### Point defects in crystals that contain cobalt: density of states near the Fermi level and defect formation energy

The following 16 point defects in crystals that contain cobalt are listed with their density of states near the Fermi level and defect formation energy, as calculated with PBEsol in the program GPAW.

```json
[
  {"crystal": "MgTiCo6C2", "crystal structure": "P4/mmm", "defect": "Ti-on-Mg antisite, cell of 40 atoms", "DOS within 0.4 eV of the Fermi level (states/eV per atom)": 0.614, "defect formation energy (eV)": -0.830},
  {"crystal": "CaAl9CoAu", "crystal structure": "P-6m2", "defect": "Co-on-Al antisite (10-fold site), cell of 24 atoms", "DOS within 0.4 eV of the Fermi level (states/eV per atom)": 0.285, "defect formation energy (eV)": -0.578},
  {"crystal": "Co2Ir", "crystal structure": "CdI2 type", "defect": "H interstitial, cell of 28 atoms", "DOS within 0.4 eV of the Fermi level (states/eV per atom)": 1.264, "defect formation energy (eV)": -0.239},
  {"crystal": "Al5Co", "crystal structure": "P2/m", "defect": "Al-on-Co antisite, cell of 36 atoms", "DOS within 0.4 eV of the Fermi level (states/eV per atom)": 0.396, "defect formation energy (eV)": 0.126},
  {"crystal": "CoNiSi4", "crystal structure": "R-3m", "defect": "Co interstitial, cell of 25 atoms", "DOS within 0.4 eV of the Fermi level (states/eV per atom)": 0.216, "defect formation energy (eV)": 0.169},
  {"crystal": "MnGa2Co", "crystal structure": "I4/mmm", "defect": "Mn-on-Co antisite, cell of 32 atoms", "DOS within 0.4 eV of the Fermi level (states/eV per atom)": 0.693, "defect formation energy (eV)": 0.355},
  {"crystal": "Zn11Co2", "crystal structure": "I-43m", "defect": "Co vacancy, cell of 25 atoms", "DOS within 0.4 eV of the Fermi level (states/eV per atom)": 0.337, "defect formation energy (eV)": 0.415},
  {"crystal": "Al4CoCu", "crystal structure": "P4/mmm", "defect": "Al-on-Cu antisite, cell of 24 atoms", "DOS within 0.4 eV of the Fermi level (states/eV per atom)": 0.443, "defect formation energy (eV)": 1.073},
  {"crystal": "CaMnCoP2", "crystal structure": "I-4m2", "defect": "Mn vacancy, cell of 24 atoms", "DOS within 0.4 eV of the Fermi level (states/eV per atom)": 0.560, "defect formation energy (eV)": 1.093},
  {"crystal": "CoNi3Si8", "crystal structure": "Pm-3m", "defect": "Si vacancy, cell of 23 atoms", "DOS within 0.4 eV of the Fermi level (states/eV per atom)": 0.263, "defect formation energy (eV)": 1.742},
  {"crystal": "TaCo6W", "crystal structure": "P4/mmm", "defect": "W-on-Co antisite (next to 8 Co and 4 W), −3.6% biaxial strain in the (001) plane, cell of 32 atoms", "DOS within 0.4 eV of the Fermi level (states/eV per atom)": 0.877, "defect formation energy (eV)": 2.141},
  {"crystal": "TiCo2", "crystal structure": "cubic Laves", "defect": "Ti vacancy, cell of 23 atoms", "DOS within 0.4 eV of the Fermi level (states/eV per atom)": 1.423, "defect formation energy (eV)": 2.178},
  {"crystal": "Co3NiSi8", "crystal structure": "R-3m", "defect": "Co vacancy (site 2 of 2), cell of 35 atoms", "DOS within 0.4 eV of the Fermi level (states/eV per atom)": 0.248, "defect formation energy (eV)": 2.566},
  {"crystal": "Ti4Co7Ge6", "crystal structure": "Im-3m", "defect": "Ti vacancy, cell of 33 atoms", "DOS within 0.4 eV of the Fermi level (states/eV per atom)": 0.627, "defect formation energy (eV)": 2.856},
  {"crystal": "ZrCo2Si2", "crystal structure": "I4/mmm", "defect": "Zr-on-Co antisite, cell of 25 atoms", "DOS within 0.4 eV of the Fermi level (states/eV per atom)": 0.544, "defect formation energy (eV)": 2.901},
  {"crystal": "TaCo3", "crystal structure": "Cu3Au type", "defect": "Ta vacancy, cell of 31 atoms", "DOS within 0.4 eV of the Fermi level (states/eV per atom)": 1.082, "defect formation energy (eV)": 3.572}
]
```

There is no obvious connection here between the defect formation energy and the density of states near the Fermi level. Of the crystals listed, 3 contain nickel. Their mean density of states near the Fermi level is 0.242 states/eV per atom, while that of the others is 0.703 states/eV per atom.

The W-on-Co antisite in TaCo6W and the Ti vacancy in TiCo2 have nearly the same defect formation energy (2.141 eV and 2.178 eV) but clearly different values of the density of states near the Fermi level: 0.877 states/eV per atom and 1.423 states/eV per atom. Among these crystals, the density of states near the Fermi level is highest for the Ti vacancy in TiCo2 and lowest for the Co interstitial in CoNiSi4, at 1.423 states/eV per atom and 0.216 states/eV per atom respectively.

Defect energies here are for neutral defects, with atoms exchanged with the pure elements.